Volume per atom, band gap on the k-point mesh and maximum atomic spin moment in crystals that contain oxygen

For this comparison I took 14 crystals that contain oxygen and calculated their volume per atom, band gap on the k-point mesh and maximum atomic spin moment with PBE+U, using VASP 6.6.1. Gaps under 0.1 eV are given as zero. No calculation lies behind the mean atomic mass. The formula fixes it.

```
crystal                mean atomic mass (u)  volume per atom (Å³)  gap on the k-point mesh (eV)  max. spin moment of an atom (μB)
Li4VSbO6 (C2/c)                       24.70                  9.70                           2.1                               1.9
V7MnO12F4 (Amm2)                      28.31                 11.31                           0.9                               4.5
Cr3FeO6 (Cmc2_1)                      30.78                 10.26                           1.7                               4.2
VMn6TlO12 (C2/m)                      38.85                 10.81                           0.0                               4.0
V2In3O9 (P2_1)                        42.17                 12.71                           1.6                               1.0
CsMnFeO4 (Cm)                         43.96                 19.87                           0.8                               4.2
Rb2Gd2Ti3O10 (I4/mmm)                 46.41                 13.72                           1.8                               6.8
SrTa2Cr2O9 (Aea2)                     49.82                 13.43                           1.6                               3.0
Y3VPbO8 (Cmcm)                        50.22                 14.55                           2.4                               0.0
Rb3VO3 (P2_1/c)                       50.76                 21.70                           0.8                               1.8
RbEu2Nb3O10 (P4/mmm)                  51.76                 15.40                           0.0                               6.7
Ca2Ta3Ni2O10 (Fmm2)                   52.96                 12.58                           0.0                               1.0
TlNiAsO4 (C2/c)                       57.43                 16.46                           3.3                               1.8
MnW2O6 (P1)                           57.62                 12.48                           1.6                               4.7
```

Here the maximum atomic spin moment and the band gap on the k-point mesh appear to go their own ways.